Using PBEsol in SIESTA 5.4.2, we calculated the distance to the site's neighbours and change in volume per atom of 15 point defects in crystals that contain copper, which the table below summarizes.

| crystal | crystal structure | defect | mean distance to neighbours (Å) | change in volume (%) |
|---|---|---|---|---|
| SrCuO2 | P4/mmm | Bi-doped, cell of 32 atoms | 2.2021 | 3.776 |
| Ca3Cu2Cl2O4 | I4/mmm | 25% P | 2.2292 | 16.709 |
| ScInCu2O4 | P2/m | Cd-doped, cell of 32 atoms | 2.2912 | 0.222 |
| Cu3PSe4 | Pmn2_1 | Si-doped, cell of 32 atoms | 2.3173 | 0.033 |
| CuSe2 | Pnnm | 25% S | 2.3768 | −4.586 |
| In2Cu2Se3S | C2 | 16.7% As | 2.4789 | −0.487 |
| Cu2ZnSnS4 | I-4 | Se-doped, cell of 40 atoms | 2.5013 | −0.052 |
| GaCuHg2S4 | I-4 | 10% Ag | 2.5033 | −0.694 |
| CuInS2 | I-42d | 25% Cd | 2.5338 | 6.566 |
| AlCu2Ag | P2/m | 25% Au | 2.6933 | 0.277 |
| ZnCuAgSnTe4 | I-4 | Au-doped, cell of 40 atoms | 2.7083 | 0.281 |
| Cu2ZnSnSe4 | I-42m | Sb-doped, cell of 32 atoms | 2.7109 | 0.497 |
| CuAu2Sn3 | Cmc2_1 | 16.7% As | 2.7723 | −1.954 |
| Al2CuAg | Pmm2 | 12.5% In | 2.8455 | 1.901 |
| BaCu2S2 | I4/mmm | Sr-doped, cell of 25 atoms | 3.1682 | −1.249 |

Ca3Cu2Cl2O4 with 25% P has the largest change in volume per atom in the table, and CuSe2 with 25% S has the smallest change in volume per atom. Ordering the crystals by change in volume per atom does not produce a recognizable trend in the distance to the site's neighbours. For the 3 crystals that contain oxygen, the mean change in volume per atom is 6.902 %. The remaining crystals average 0.044 %.